**The electron affinity and ionisation energy of films with (11-20) faces**

The table below lists the electron affinity and ionisation energy of 12 films with (11-20) faces, calculated with r2SCAN in the unnamed code.

| crystal | crystal structure | film | electron affinity (eV) | ionisation energy (eV) |
|---|---|---|---|---|
| NaMoO2(11-20) | R-3m | 5.6 Å | 1.963 | 2.05 |
| In3P2N(11-20) | P3m1 | 7.9 Å | 4.451 | 5.40 |
| Cs2O(11-20) | R-3m | 8.2 Å | 0.955 | 2.00 |
| GaSb(11-20) | wurtzite | 12.8 Å | 3.873 | 4.81 |
| Sc2O3(11-20) | P-3m1 | 10.1 Å | 1.532 | 5.06 |
| GaAlP2(11-20) | P3m1 | 5.7 Å | 4.462 | 5.97 |
| MgCdSeS(11-20) | P3m1 | 16.7 Å | 3.941 | 6.47 |
| Si(11-20) | P6_3/mmc | 7.7 Å, H-capped | 3.118 | 5.06 |
| NaAlO2(11-20) | R-3m | 8.6 Å | 1.448 | 5.22 |
| SnPbSe2(11-20) | R-3m | 8.7 Å | 3.514 | 4.69 |
| MgZn3O4(11-20) | R3m | 4.8 Å | 3.579 | 5.77 |
| Mg2CdHgTe4(11-20) | P3m1 | 11.4 Å | 3.807 | 5.57 |

With 6.47 eV, the ionisation energy of MgCdSeS(11-20) is the highest in the table. That of Cs2O(11-20), 2.00 eV, is the lowest. The table shows a tendency for the ionisation energy to be higher in crystals whose electron affinity is larger. SnPbSe2(11-20) and NaAlO2(11-20) run against this tendency. SnPbSe2(11-20) has the larger electron affinity of the two (3.514 eV and 1.448 eV), while its ionisation energy is lower (4.69 eV and 5.22 eV). The mean ionisation energy is 5.94 eV among the 3 crystals that contain magnesium and 4.47 eV among the others.